Band gap, ionisation energy and surface energy of films that contain indium

Below are 12 films that contain indium. For each, the band gap, ionisation energy and surface energy are given. The values come from PBE calculations in GPAW.

```
crystal	crystal structure	film	band gap (eV)	ionisation energy (eV)	surface energy (J/m²)
YScInN3(11-20)	P3m1	10.1 Å	1.0	3.684	1.86
YInN2(100)	P4/nmm	6.9 Å	0.3	3.871	1.58
InBi(110)	zinc blende	9.7 Å	0.2	4.164	0.26
Sc2AlIn2N5(010)	Imm2	9.2 Å	1.0	4.180	0.84
GaInBi2(11-20)	P3m1	9.4 Å	0.5	4.360	0.21
GaInAsN(11-20)	P3m1	5.6 Å	0.3	4.719	0.18
KInTe2(101)	I4/mcm	11.4 Å	1.3	4.807	0.28
InSb3Te4Se2(010)	Cm	4.2 Å	1.4	5.070	0.11
GaInAs2(11-20)	P3m1	8.4 Å	1.1	5.125	0.39
AgInTe2(11-20)	R3m	4.7 Å	1.5	5.390	0.14
ScInO3(100)	C2/m	11.6 Å	2.0	6.137	0.83
AlInS3(11-20)	R3c	6.4 Å	1.2	6.141	0.40
```

There is a positive tendency. Where the band gap is larger, the ionisation energy is mostly higher too. Not every pair fits. For YScInN3(11-20) the band gap is 1.0 eV and the ionisation energy is 3.684 eV. For GaInAsN(11-20) they are 0.3 eV and 4.719 eV. The ionisation energy of YScInN3(11-20) is lower, although its band gap is larger. KInTe2(101) is also an exception. Its band gap is larger than that of GaInAs2(11-20), 1.3 eV against 1.1 eV. Yet its ionisation energy is lower: 4.807 eV against 5.125 eV. Crystals that contain tellurium: 3 entries, mean band gap 1.4 eV. All others: mean band gap 0.8 eV. The band gap is largest for ScInO3(100), 2.0 eV, and smallest for InBi(110), 0.2 eV.